## Band gaps for a set of crystals of space group P1 that contain arsenic

In VASP 6.6.1, we ran r2SCAN calculations on 9 crystals of space group P1 that contain arsenic. The table holds the resulting band gaps. The structures used here come from an earlier relaxation with PBE, not with the method of the present calculations. The mean atomic mass in the table is not a result of the calculations. It follows directly from the chemical formula.

| crystal | mean atomic mass (u) | band gap (eV) |
|---|---|---|
| Al3In3AsP5 | 55 | 1.9 |
| Al5SbAsP3 | 42 | 1.7 |
| Al7Sb3As3P | 58 | 1.6 |
| BiSbAsPO10 | 43 | 1.6 |
| Al5Sb3AsP | 61 | 1.5 |
| Bi6Sb2AsPCl2O8 | 90 | 1.3 |
| Ga7Sb3As3P | 79 | 0.5 |
| Ga2In2Sb2AsP | 90 | 0.2 |
| AlGa3Sb2As2 | 79 | 0.0 |

With 1.9 eV, the band gap of Al3In3AsP5 is the largest in this table. The band gap of AlGa3Sb2As2, 0.0 eV, is the smallest. On the whole, the band gap falls as the mean atomic mass rises: where the mean atomic mass is higher, the band gap is mostly smaller.

Not every pair fits. Take Bi6Sb2AsPCl2O8 (mean atomic mass 90 u, band gap 1.3 eV) and AlGa3Sb2As2 (mean atomic mass 79 u, band gap 0.0 eV): Bi6Sb2AsPCl2O8 has the higher mean atomic mass, yet its band gap is larger. On average, the band gap is 0.2 eV for the 3 crystals that contain gallium. For the remaining crystals it is 1.6 eV.